## Band gap, effective hole mass and effective electron mass of crystals that contain phosphorus

This table gives calculated band gap, effective hole mass and effective electron mass of 10 crystals that contain phosphorus. The calculations were done with WC in SIESTA. The calculations start from structures that had already been relaxed with PBE. The mean atomic mass needs no calculation, since it follows from each formula.

| crystal | band gap (eV) | hole mass (mₑ) | mean atomic mass (u) | electron mass (mₑ) |
|---|---|---|---|---|
| AlIn5P6 (P-4m2) | 0.764 | 0.146 | 65.58 | 0.066 |
| Al2Ga2InAs4P (Cm) | 0.746 | 0.130 | 63.89 | 0.057 |
| Al2Ga2InAs2P3 (Cm) | 1.265 | 0.187 | 55.10 | 0.093 |
| AlGa5As2P4 (P3m1) | 0.459 | 0.168 | 54.11 | 0.215 |
| Al6InAs6P (Imm2) | 1.238 | 0.243 | 54.09 | 0.365 |
| Ga6P5N (P31m) | 0.498 | 0.228 | 48.93 | 0.100 |
| Al6BAs6P (Imm2) | 1.008 | 0.261 | 46.66 | 0.389 |
| Al2Ga2InP5 (Cm) | 1.455 | 0.257 | 46.31 | 0.352 |
| Ga6PN5 (P31m) | 1.140 | 0.355 | 43.28 | 0.131 |
| GaBP2 (P3m1) | 0.328 | 0.324 | 35.62 | 0.311 |

For most crystals, the larger the effective hole mass, the larger the effective electron mass. The trend does not always hold. Ga6PN5 has a larger effective hole mass than Al6InAs6P (0.355 mₑ against 0.243 mₑ), yet its effective electron mass is smaller: 0.131 mₑ compared with 0.365 mₑ. The largest effective electron mass belongs to Al6BAs6P with 0.389 mₑ, the smallest effective electron mass to Al2Ga2InAs4P with 0.057 mₑ.